Crystals of space group I4/mmm that contain aluminium: formation energy, Fermi velocity and mean nearest-neighbour distance

This table holds calculated formation energy, Fermi velocity and mean nearest-neighbour distance for 12 crystals of space group I4/mmm that contain aluminium. The method is PBEsol, the program GPAW 26.7.0.

```
crystal  formation energy (eV/atom)  mean Fermi velocity (×10⁵ m/s)  mean nearest-neighbour distance (Å)
Ti3Al                       -0.2574                             2.1                               2.7798
Mn3Al                       -0.1007                             2.6                               2.5312
Cr2Al                       -0.1168                             2.7                               2.4375
V2Al                        -0.1828                             2.8                               2.5553
Al2Mo                       -0.0885                             3.0                               2.6723
Al3Mo                       -0.2514                             3.0                               2.6752
TaAl3                       -0.3192                             3.5                               2.7113
Al2W                         0.0579                             3.8                               2.6813
TiTaAl2                     -0.3310                             4.4                               2.8024
TiAl2W                      -0.2230                             4.4                               2.7334
AlIn3                        0.1007                            12.2                               3.1490
Al3Sn                        0.1325                            13.2                               2.9773
```

Of all entries, AlIn3 has the largest mean nearest-neighbour distance (3.1490 Å) and Cr2Al the smallest (2.4375 Å). The mean nearest-neighbour distance mostly rises with the Fermi velocity: a higher Fermi velocity tends to mean a larger mean nearest-neighbour distance. Al2Mo and Ti3Al run against this: Al2Mo has the higher Fermi velocity (3.0 ×10⁵ m/s against 2.1 ×10⁵ m/s), yet its mean nearest-neighbour distance is smaller (2.6723 Å against 2.7798 Å).